The mean nearest-neighbour distance, minimum optical phonon frequency and density of states near the Fermi level of 6 crystals that contain zirconium were calculated with the unnamed plane-wave code at the PBEsol level and are collected in the table.

| crystal | mean nearest-neighbour distance (Å) | min. optical phonon at Γ (cm⁻¹) | DOS within 0.2 eV of the Fermi level (states/eV per atom) |
|---|---|---|---|
| Zr2TaSbN4 (P-6m2) | 2.2370 | -82 | 0.39 |
| ZrNbMo2N4 (P2/m) | 2.1818 | -51 | 0.32 |
| Zr2Nb4C3 (P-3m1) | 2.2042 | -37 | 0.83 |
| ZrHfSn (P-62m) | 2.8916 | 68 | 0.50 |
| Zr2N (CdI2 type) | 2.2579 | 145 | 1.01 |
| ZrTi2N3 (I4/mmm) | 2.0854 | 189 | 0.38 |

Crystals with a larger mean nearest-neighbour distance tend to have a higher density of states near the Fermi level as well. Not every pair fits. Zr2TaSbN4 has a mean nearest-neighbour distance of 2.2370 Å and Zr2Nb4C3 one of 2.2042 Å, yet the density of states near the Fermi level of Zr2TaSbN4 (0.39 states/eV per atom) is lower than that of Zr2Nb4C3 (0.83 states/eV per atom). The mean nearest-neighbour distance ranges from 2.0854 Å for ZrTi2N3 to 2.8916 Å for ZrHfSn. For Zr2TaSbN4 and Zr2N the mean nearest-neighbour distance is almost equal (2.2370 Å, 2.2579 Å), whereas the density of states near the Fermi level is 0.39 states/eV per atom for one and 1.01 states/eV per atom for the other. Negative entries in the phonon table are imaginary frequencies. They show that the structure is not stable as it stands.